### Log entry: minimum direct gaps of crystals of space group R3m that contain nitrogen

Calculated values, PBE in CP2K 2026.2: minimum direct gaps for 13 crystals of space group R3m that contain nitrogen, one row per crystal. The crystal structures had been relaxed with PBEsol before these calculations. Mean atomic masses follow from the formulas alone.

| crystal | minimum direct gap (eV) | mean atomic mass (u) |
|---|---|---|
| GaInN2 | 0.229 | 53 |
| AlGaIn2N4 | 0.410 | 48 |
| InAlN2 | 0.872 | 42 |
| Y2ScAlN4 | 1.115 | 38 |
| Y2Sc2InN5 | 1.192 | 45 |
| Y2ScGaN4 | 1.360 | 44 |
| Y2ScInN4 | 1.482 | 49 |
| Sc2AlInN4 | 1.609 | 36 |
| Y2Al2In3N7 | 1.621 | 48 |
| AlGa4N5 | 2.037 | 38 |
| Si2GeN4 | 2.664 | 26 |
| Al2B3N5 | 3.679 | 16 |
| AlB4N5 | 3.913 | 14 |

On the whole the minimum direct gap falls as the mean atomic mass rises, with some exceptions. One exception is Y2Al2In3N7: its mean atomic mass is higher than that of Y2ScAlN4 (48 u against 38 u), yet its minimum direct gap is larger (1.621 eV against 1.115 eV).

Y2ScInN4 and InAlN2 likewise do not fit. I get a higher mean atomic mass for Y2ScInN4 (49 u) than for InAlN2 (42 u), and still the minimum direct gap of Y2ScInN4 (1.482 eV) is larger than that of InAlN2 (0.872 eV). Mean minimum direct gap: 1.059 eV over the 7 crystals that contain indium, 2.461 eV over all others.

Whether every crystal here can be made is not something these calculations show. Some are only on paper.